Crystals of three elements: density and volume per atom

This page collects the calculated density and volume per atom of 19 crystals of three elements, obtained with MACE-MPA-0 in MACE 0.3.16. The mean atomic mass is not a calculated result but follows from the formula.

| crystal | structure | density (g/cm³) | volume per atom (Å³) | mean atomic mass (u) |
|---|---|---|---|---|
| Mg2TaPt3 | P4/mmm | 14.062 | 16.037 | 135.8 |
| PdIrGe | P4/nmm | 12.750 | 16.117 | 123.8 |
| CuAg3I4 | P-43m | 5.419 | 34.272 | 111.8 |
| MgZnTe2 | P3m1 | 4.444 | 32.220 | 86.2 |
| Cd5HgS6 | P-3m1 | 6.270 | 21.078 | 79.6 |
| Mn5CdSe6 | C2/m | 5.679 | 20.977 | 71.7 |
| FeCu2Mo | Pmmm | 8.950 | 12.936 | 69.7 |
| Ta2NbAl6 | C222 | 6.815 | 16.695 | 68.5 |
| Hf3GeO8 | P4/mmm | 9.656 | 10.548 | 61.3 |
| Zn2SeS | Pmc2_1 | 4.561 | 22.009 | 60.4 |
| Nb4V2C3 | C2/m | 7.149 | 13.150 | 56.6 |
| NiSbO3 | R3c | 6.259 | 12.122 | 45.7 |
| Si6Ge5C | P3m1 | 3.774 | 19.937 | 45.3 |
| MnNi6O8 | R-3m | 5.845 | 10.134 | 35.7 |
| Na6PbO5 | I4mm | 4.103 | 14.339 | 35.4 |
| Ti3V2N5 | Immm | 5.752 | 9.109 | 31.6 |
| Sc2AlN3 | C2/m | 4.165 | 10.560 | 26.5 |
| NaMnF4 | P2_1/c | 3.089 | 13.792 | 25.7 |
| B2PN | P4/mmm | 3.199 | 8.644 | 16.7 |

Where the mean atomic mass is higher, the volume per atom is usually larger too. Mg2TaPt3 goes against this: its mean atomic mass is higher than that of Zn2SeS (135.8 u against 60.4 u), yet its volume per atom is smaller (16.037 Å³ against 22.009 Å³). The volume per atom averages 9.438 Å³ among the 3 crystals that contain nitrogen and 17.898 Å³ among the rest.